# Results on density, elastic constant C33 and mean nearest-neighbour distance for crystals that contain antimony

Calculations with tblite 0.8.0 at the GFN1-xTB level have now been completed for 16 crystals that contain antimony, and the table gives their density, elastic constant C33 and mean nearest-neighbour distance.

| crystal | density (g/cm³) | C33 (GPa) | mean nearest-neighbour distance (Å) |
|---|---|---|---|
| In4SbP3 (I-42m) | 5.0 | 78.53 | 2.6086 |
| Ga4SbAs2P (I-42m) | 4.9 | 86.28 | 2.4850 |
| Al5SbAs2P2 (I-4m2) | 3.5 | 94.07 | 2.4021 |
| Al4SbAsP2 (I-42m) | 3.4 | 94.50 | 2.4042 |
| Al4SbAsP2 (I-4) | 3.4 | 96.63 | 2.3941 |
| Al5SbP4 (I-4) | 2.9 | 98.45 | 2.3948 |
| AlGa4SbAs4 (R3m) | 4.9 | 106.59 | 2.4868 |
| Al2Ga5SbAs6 (R3m) | 4.8 | 109.98 | 2.4711 |
| Ga4SbAs2P (R3m) | 4.9 | 114.55 | 2.4896 |
| AlGa5SbAs5 (P3m1) | 4.9 | 120.52 | 2.4909 |
| AlGa3SbAs3 (P3m1) | 4.9 | 122.63 | 2.4833 |
| Ga4SbAs2P (P3m1) | 4.9 | 126.15 | 2.4918 |
| Al6SbP5 (P3m1) | 2.8 | 142.92 | 2.4004 |
| Al3Ga3SbP5 (P3m1) | 3.5 | 144.79 | 2.4182 |
| Ga2InSbN4 (P-42m) | 6.4 | 146.66 | 2.0398 |
| Mo6SbSe8 (R-3) | 7.0 | 166.91 | 2.6354 |

As far as this table goes, knowing the elastic constant C33 says little about the density. The highest elastic constant C33 in the table belongs to Mo6SbSe8, at 166.91 GPa, and the lowest to In4SbP3, at 78.53 GPa. The elastic constant C33 of Al3Ga3SbP5 (144.79 GPa) is close to that of Ga2InSbN4 (146.66 GPa), but the density is not: 3.5 g/cm³ compared with 6.4 g/cm³. On average, the elastic constant C33 comes to 107.19 GPa for the 10 crystals that contain arsenic, against 129.71 GPa for the rest.